### Films that contain silicon compared by mean nearest-neighbour distance, surface energy and work function

The following table gives mean nearest-neighbour distance, surface energy and work function for each of 18 films that contain silicon, as calculated at the PBEsol level in GPAW.

```
crystal,crystal structure,film,mean nearest-neighbour distance (Å),surface energy (J/m²),work function (eV)
HfNiSi4(11-20),R-3m,5.5 Å,2.3445,1.675,4.574
NbWSi4(100),Cmmm,9.1 Å,2.5810,2.404,4.253
NiIrSi4(11-20),R-3m,3.9 Å,2.2958,1.542,4.777
HfTa2Si6(001),C222,19.9 Å,2.5885,2.601,4.231
Si3C(11-20),R3m,5.0 Å,1.9820,1.175,5.089
ZrTiSi2(010),Pmc2_1,15.4 Å,2.5148,2.537,3.796
NbFeCoSi(110),F-43m,4.1 Å,2.3592,2.152,4.304
Ta2NbSi6(001),C222,19.7 Å,2.5741,2.638,4.248
Ba2SiGe(010),Amm2,10.0 Å,2.8996,0.817,2.732
ZrCo2Si2(100),I4/mmm,3.7 Å,2.3094,2.659,4.719
NiSi(100),Pnma,10.3 Å,2.2656,2.431,4.912
TaSiAs(100),P4/nmm,7.0 Å,2.5614,2.149,4.577
TiCoSiGe(100),Pmn2_1,7.6 Å,2.3721,1.635,4.536
NiPtSiGe(100),Pmn2_1,3.6 Å,2.3660,1.407,4.866
Ti2SiGe(010),P-6m2,3.5 Å,2.4814,1.607,4.468
BaSi2(11-20),P-3m1,6.1 Å,2.7459,0.663,3.254
PtSi(100),Pnma,8.4 Å,2.3899,1.762,4.973
WSi2(0001),P6_222,11.0 Å,2.4948,2.192,4.396
```

- The work function and the mean nearest-neighbour distance tend to move in opposite directions: a larger work function usually comes with a smaller mean nearest-neighbour distance.
- Against this trend, TaSiAs(100) has a larger work function than NbFeCoSi(110) (4.577 eV versus 4.304 eV), and still the mean nearest-neighbour distance of TaSiAs(100) is larger: 2.5614 Å against 2.3592 Å.
- A further exception appears for PtSi(100) and HfNiSi4(11-20). Here PtSi(100) has a larger work function, 4.973 eV compared with 4.574 eV, but a mean nearest-neighbour distance that is larger, 2.3899 Å compared with 2.3445 Å.
- The mean nearest-neighbour distance ranges from 1.9820 Å for Si3C(11-20) to 2.8996 Å for Ba2SiGe(010).